# Crystals with the rock-salt structure: lattice parameter a, Young's modulus, formation energy and Debye temperature

Below are the lattice parameter a, Young's modulus, formation energy and Debye temperature of 16 crystals with the rock-salt structure. Each value was computed with r2SCAN in the unnamed code.

| crystal | a (Å) | Young's modulus (GPa) | formation energy (eV/atom) | elastic Debye temperature (K) |
|---|---|---|---|---|
| MgO | 4.204 | 319 | -2.972 | 956 |
| GaN | 4.218 | 399 | -0.179 | 732 |
| ScN | 4.498 | 400 | -2.198 | 914 |
| HfC | 4.641 | 462 | -1.141 | 554 |
| InN | 4.655 | 276 | 0.068 | 512 |
| CdO | 4.706 | 143 | -1.255 | 363 |
| ThN | 5.170 | 234 | -1.737 | 356 |
| AlAs | 5.260 | 111 | -0.269 | 383 |
| SnP | 5.553 | 104 | -0.004 | 315 |
| InAs | 5.682 | 85 | -0.159 | 254 |
| PbS | 5.974 | 80 | -0.692 | 228 |
| GeTe | 5.974 | 107 | 0.004 | 296 |
| LaSe | 6.107 | 89 | -2.258 | 253 |
| PbSe | 6.178 | 74 | -0.682 | 205 |
| BaS | 6.425 | 65 | -2.449 | 255 |
| PbTe | 6.536 | 65 | -0.513 | 183 |

The table shows no clear relation between Debye temperature and formation energy. With Debye temperatures of 254 K and 253 K, InAs and LaSe are almost equal in Debye temperature. Their formation energies, -0.159 eV/atom and -2.258 eV/atom, are not.